Volume per atom, maximum atomic spin moment and formation energy of crystals that contain manganese

For 10 crystals that contain manganese, we calculated the volume per atom, maximum atomic spin moment and formation energy. The calculations used PBEsol and were carried out in VASP. The mean atomic mass is not a computed result. It follows directly from each formula.

| crystal | structure | mean atomic mass (u) | volume per atom (Å³) | max. spin moment of an atom (μB) | formation energy (eV/atom) |
|---|---|---|---|---|---|
| MnCo2 | I4/mcm | 57.6 | 10.8 | 1.179 | 0.2939 |
| HfMnSi | Pnma | 87.2 | 14.6 | 1.559 | -0.7414 |
| Mn2CrNi3P3 | Amm2 | 47.9 | 11.0 | 2.359 | -0.6040 |
| Mn3NiN | P-4m2 | 47.5 | 10.5 | 2.486 | -0.2719 |
| MnCrNi2As2 | Pm | 62.4 | 12.8 | 2.986 | -0.1685 |
| Ba2MnZnO4 | P4/mmm | 57.4 | 16.5 | 3.303 | -2.0011 |
| MnFePt6 | I4/mmm | 160.2 | 14.4 | 3.689 | -0.2535 |
| BaY2MnO5 | Immm | 50.0 | 13.6 | 3.786 | -2.9304 |
| Sc2MnS3 | Immm | 40.2 | 16.8 | 3.904 | -1.4895 |
| MnHg2S3 | I-4m2 | 92.0 | 23.4 | 3.984 | -0.2862 |

The maximum atomic spin moment and the volume per atom mostly move together. A larger maximum atomic spin moment usually comes with a larger volume per atom. Compare MnCrNi2As2 with HfMnSi. The maximum atomic spin moment is 2.986 μB for MnCrNi2As2 and 1.559 μB for HfMnSi. The volume per atom is 12.8 Å³ for MnCrNi2As2 and 14.6 Å³ for HfMnSi. So MnCrNi2As2 has the larger maximum atomic spin moment but the smaller volume per atom. The tendency also breaks down for BaY2MnO5 and Ba2MnZnO4. With 3.786 μB, BaY2MnO5 has a larger maximum atomic spin moment than Ba2MnZnO4, which has 3.303 μB. Even so, the volume per atom of BaY2MnO5 is smaller, at 13.6 Å³ versus 16.5 Å³.

Not all of these crystals are known to be makeable. Calculations of this kind cannot settle that, and some exist only on paper.